Maximum zone-centre phonon frequency without LO shift, mean nearest-neighbour distance, formation energy and minimum optical phonon frequency of crystals that contain germanium

The following values of the maximum zone-centre phonon frequency without LO shift, mean nearest-neighbour distance, formation energy and minimum optical phonon frequency refer to 13 crystals that contain germanium and were obtained from SevenNet-0 calculations performed with SevenNet 0.13.0.

| crystal | structure | max. phonon at Γ, no LO shift (cm⁻¹) | mean nearest-neighbour distance (Å) | formation energy (eV/atom) | min. optical phonon at Γ (cm⁻¹) |
|---|---|---|---|---|---|
| ZrTiGe2O6 | P4mm | 881 | 1.969 | −2.236 | −182 |
| GeSnTe2O2 | Cmmm | 542 | 2.410 | −0.607 | −157 |
| ZrHfGeO6 | P3m1 | 591 | 2.091 | −2.608 | −154 |
| HfGeO4 | P-4m2 | 703 | 1.963 | −2.377 | −128 |
| TaSi4Ge5 | I-4m2 | 341 | 2.424 | 0.204 | 28 |
| Ni2Pd2SiGe3 | Pm | 351 | 2.388 | −0.426 | 67 |
| Sc2SiGe | Amm2 | 300 | 2.641 | −0.847 | 70 |
| HfIn2GeO7 | Cm | 909 | 1.903 | −2.131 | 75 |
| ZnIn4GeN6 | Cm | 603 | 2.016 | −0.012 | 89 |
| VMo3Si4Ge4 | Imm2 | 295 | 2.628 | −0.339 | 94 |
| V2GeC | R3m | 512 | 2.191 | −0.540 | 114 |
| Mg4SiGeO8 | P3m1 | 922 | 1.823 | −2.551 | 124 |
| ZrGeO4 | I-4m2 | 685 | 1.955 | −2.393 | 126 |

Among the crystals listed, Sc2SiGe has the largest mean nearest-neighbour distance, at 2.641 Å, and Mg4SiGeO8 the smallest, at 1.823 Å. For most pairs of crystals in the table, the one with the higher maximum zone-centre phonon frequency without LO shift has the smaller mean nearest-neighbour distance. One departure from this pattern concerns ZrTiGe2O6 and ZrGeO4. The maximum zone-centre phonon frequency without LO shift of ZrTiGe2O6 is higher (881 cm⁻¹ against 685 cm⁻¹), while its mean nearest-neighbour distance is larger (1.969 Å against 1.955 Å).

Negative entries in this table of phonon frequencies represent imaginary frequencies. Where such a value appears, the structure is not stable in the form considered.